## Computed density and mean nearest-neighbour distance of crystals that contain hafnium

We calculated the density and mean nearest-neighbour distance of 10 crystals that contain hafnium. The method was PBE+rVV10L, and the program was VASP 6.6.1. The results fill the table below. The mean atomic mass is simply worked out from the chemical formula, not from the calculations.

\begin{tabular}{lrrrr}
\hline
crystal & structure & density (g/cm³) & mean atomic mass (u) & mean nearest-neighbour distance (Å) \\
\hline
ScHf & Cmmm & 8.11 & 111.72 & 3.088 \\
Zr3HfC4 & Pm-3m & 8.08 & 62.53 & 2.343 \\
HfC & rock salt & 12.68 & 95.25 & 2.319 \\
HfNbCN & P4/mmm & 10.71 & 74.35 & 2.250 \\
HfC & P6\_3mc & 10.81 & 95.25 & 2.196 \\
Hf2MoCN2 & P3m1 & 12.00 & 82.16 & 2.191 \\
HfPbO3 & P4mm & 10.04 & 86.74 & 2.153 \\
Sr2HfRuO6 & I4/m & 7.03 & 55.08 & 2.130 \\
SrCaHfRuO6 & I-4 & 6.61 & 50.33 & 2.108 \\
Hf2GeSnO8 & Cmm2 & 7.91 & 56.36 & 1.993 \\
\hline
\end{tabular}

At the top for mean nearest-neighbour distance stands ScHf, with 3.088 Å. At the bottom stands Hf2GeSnO8, with 1.993 Å. In most cases, the crystal with the higher mean atomic mass also has the larger mean nearest-neighbour distance. The tendency does not hold for HfC (P6_3mc) and Zr3HfC4. With 95.25 u against 62.53 u, HfC (P6_3mc) has the higher mean atomic mass, but with 2.196 Å against 2.343 Å, its mean nearest-neighbour distance is smaller.